# Crystals of space group Cm and their volume per atom, density and formation energy

Listed here are 10 crystals of space group Cm together with their volume per atom, density and formation energy. The calculations used PBEsol as implemented in VASP.

```
crystal,volume per atom (Å³),density (g/cm³),formation energy (eV/atom)
Si3Sn5,28.75,4.9,0.143
Ge2Sb2Se5,25.19,5.7,-0.219
Al3InAsP3,22.19,3.4,-0.443
AlSbN2,15.00,4.9,-0.484
Zn4HgSe2S3,21.60,5.5,-0.606
La2Al6AuPt,20.24,6.8,-0.761
Zn4SeS3,20.01,4.5,-0.766
Li4Nb4S7O,14.72,4.5,-1.475
MgAlGaO4,9.86,4.4,-2.653
Zr3GeO8,13.33,4.9,-3.023
```

Si3Sn5 and Zr3GeO8 mark the two ends of the range in formation energy, with 0.143 eV/atom and −3.023 eV/atom. On the whole, formation energy follows volume per atom: where the volume per atom is larger, the formation energy tends to be higher. The trend does not hold for La2Al6AuPt and AlSbN2. Although the volume per atom of La2Al6AuPt is larger (20.24 Å³ versus 15.00 Å³), its formation energy is lower (−0.761 eV/atom versus −0.484 eV/atom).